# Results for crystals that contain copper: mean nearest-neighbour distance and maximum atomic spin moment

The following table summarises mean nearest-neighbour distance and maximum atomic spin moment for 16 crystals that contain copper. The values were computed in VASP at the PBE level.

| crystal | mean nearest-neighbour distance (Å) | max. spin moment of an atom (μB) |
|---|---|---|
| CuWO4 (P-1) | 1.8685 | 0.6 |
| Ti2NiCuO6 (R3) | 1.9209 | 1.6 |
| Zn5CuO6 (P31m) | 1.9975 | 0.6 |
| Zn3Cd2CuO6 (P3m1) | 2.0302 | 0.4 |
| ZnIn4CuO8 (F-43m) | 2.0988 | 0.6 |
| Eu2CuO4 (I4/mmm) | 2.1629 | 6.0 |
| CoCu (Cmmm) | 2.4465 | 1.6 |
| CoCu (P-6m2) | 2.4669 | 1.6 |
| CoNiCu2 (P3m1) | 2.4850 | 1.7 |
| NiCu (P-3m1) | 2.4977 | 0.5 |
| CoNiCuPd (Pmm2) | 2.5104 | 1.8 |
| Ni2Cu5 (R-3m) | 2.5267 | 0.2 |
| AlCoCu2 (Cmmm) | 2.5334 | 1.4 |
| AlNiCu3 (R3m) | 2.5472 | 0.3 |
| Fe5CuRh4 (P4/m) | 2.5674 | 3.1 |
| TiCuBi (P6_3/mmc) | 2.7900 | 0.7 |

No clear relation between the maximum atomic spin moment and the mean nearest-neighbour distance is found in this table. At the ends of the range of the mean nearest-neighbour distance stand TiCuBi (2.7900 Å) and CuWO4 (1.8685 Å).